Band gap and surface energy of films that contain aluminium

The table covers 14 films that contain aluminium. Its columns give the band gap and surface energy, computed with PBEsol in Quantum ESPRESSO 7.5.

```json
[
  {"crystal": "NbAl12(001)", "crystal structure": "Im-3", "film": "7.6 Å", "band gap (eV)": 0.000, "surface energy (J/m²)": 1.164},
  {"crystal": "Al3CoNi2(100)", "crystal structure": "Cmmm", "film": "8.1 Å", "band gap (eV)": 0.000, "surface energy (J/m²)": 1.859},
  {"crystal": "AlCu2Ag2(11-20)", "crystal structure": "R3m", "film": "7.0 Å", "band gap (eV)": 0.000, "surface energy (J/m²)": 1.207},
  {"crystal": "AlAu4(10-11)", "crystal structure": "R-3m", "film": "10.3 Å", "band gap (eV)": 0.000, "surface energy (J/m²)": 1.031},
  {"crystal": "AlAuS3(010)", "crystal structure": "Cc", "film": "16.9 Å", "band gap (eV)": 0.424, "surface energy (J/m²)": 0.315},
  {"crystal": "Al3GaSb3P(010)", "crystal structure": "Cm", "film": "10.6 Å", "band gap (eV)": 0.479, "surface energy (J/m²)": 0.614},
  {"crystal": "Al2Ga2InSb5(11-20)", "crystal structure": "R3m", "film": "8.8 Å", "band gap (eV)": 0.634, "surface energy (J/m²)": 0.529},
  {"crystal": "AlIn2SbAs2(010)", "crystal structure": "Imm2", "film": "8.6 Å", "band gap (eV)": 0.669, "surface energy (J/m²)": 0.575},
  {"crystal": "Al2Ga2InP5(11-20)", "crystal structure": "R3m", "film": "7.8 Å", "band gap (eV)": 1.248, "surface energy (J/m²)": 0.831},
  {"crystal": "AlGaInN3(100)", "crystal structure": "P2_1", "film": "14.7 Å", "band gap (eV)": 1.468, "surface energy (J/m²)": 1.716},
  {"crystal": "AlBPN(11-20)", "crystal structure": "P3m1", "film": "7.9 Å", "band gap (eV)": 1.701, "surface energy (J/m²)": 1.431},
  {"crystal": "AlGaIn2P4(010)", "crystal structure": "Cm", "film": "4.0 Å", "band gap (eV)": 1.930, "surface energy (J/m²)": 0.593},
  {"crystal": "AlBN2(010)", "crystal structure": "Cm", "film": "5.3 Å", "band gap (eV)": 1.963, "surface energy (J/m²)": 1.980},
  {"crystal": "Al2O3(001)", "crystal structure": "C2/m", "film": "5.5 Å", "band gap (eV)": 3.043, "surface energy (J/m²)": 1.132}
]
```

Do not look for a pattern between band gap and surface energy here. The table shows none. For the 3 crystals that contain nitrogen, the surface energy averages 1.709 J/m². For all the others it averages 0.895 J/m².